Table of formation energy and mean nearest-neighbour distance for crystals of space group Imm2

Calculated here with r2SCAN+rVV10 in VASP: formation energy and mean nearest-neighbour distance of 12 crystals of space group Imm2, one row per crystal. For reference, the mean atomic mass is read off the formula rather than calculated.

```
crystal     formation energy (eV/atom)  mean atomic mass (u)  mean nearest-neighbour distance (Å)
LaYAl2O6                         -3.74                 37.78                                 1.98
TiMoN2                           -1.30                 42.96                                 2.15
WMo3Se8                          -0.72                 91.95                                 2.53
SiGe                              0.13                 50.36                                 2.39
Al2GaBi3                          0.03                125.10                                 2.74
WMo3Te6S2                        -0.40                108.45                                 2.62
WMo3Te8                          -0.25                124.37                                 2.72
TaMo3S8                          -1.10                 60.44                                 2.42
Nb2WMoSe8                        -0.82                 91.45                                 2.56
TaMo3Se8                         -0.79                 91.71                                 2.54
Si4Ge2SnC3                        0.23                 41.23                                 2.03
SiSn                              0.22                 73.40                                 2.48
```

Sorting by mean nearest-neighbour distance roughly sorts by mean atomic mass as well, with a larger mean nearest-neighbour distance usually meaning a higher mean atomic mass. An exception is Nb2WMoSe8 against WMo3Se8. Its mean nearest-neighbour distance is larger (2.56 Å against 2.53 Å), yet its mean atomic mass is lower (91.45 u against 91.95 u). Looking down the mean nearest-neighbour distance column, the values run from 1.98 Å for LaYAl2O6 to 2.74 Å for Al2GaBi3.